## Crystals that contain zinc, calculated volume per atom, density and formation energy

Below are volume per atom, density and formation energy of 8 crystals that contain zinc. We calculated them with MACE at the MACE-MPA-0 level.

| crystal | structure | volume per atom (Å³) | density (g/cm³) | formation energy (eV/atom) |
|---|---|---|---|---|
| K2Zn2O3 | P2_1/c | 15.68 | 3.9 | −1.48 |
| Zn4SeS3 | Cm | 21.06 | 4.3 | −0.79 |
| Zn4TeS3 | Amm2 | 22.45 | 4.5 | −0.67 |
| Zn6Te2SeS3 | Pmm2 | 23.77 | 4.8 | −0.64 |
| Mg5Zn3Se8 | R3m | 20.48 | 4.8 | −0.88 |
| MgZn2CdO4 | I4/mmm | 11.01 | 6.3 | −1.65 |
| Zn3Cd3Te5S | Pmmm | 25.37 | 6.6 | −0.26 |
| La2ZnSnO6 | R-3 | 13.39 | 6.9 | −2.65 |

The largest volume per atom in the table belongs to Zn3Cd3Te5S, at 25.37 Å³. The smallest belongs to MgZn2CdO4, at 11.01 Å³. The formation energy tends to follow the volume per atom. Higher values of one mostly come with higher values of the other. An example against the trend: La2ZnSnO6 has a volume per atom of 13.39 Å³, MgZn2CdO4 one of 11.01 Å³. The formation energy of La2ZnSnO6 is −2.65 eV/atom, which is lower than −1.65 eV/atom for MgZn2CdO4. Among the entries, 3 contain oxygen. Their volume per atom averages 13.36 Å³, while the other crystals average 22.63 Å³.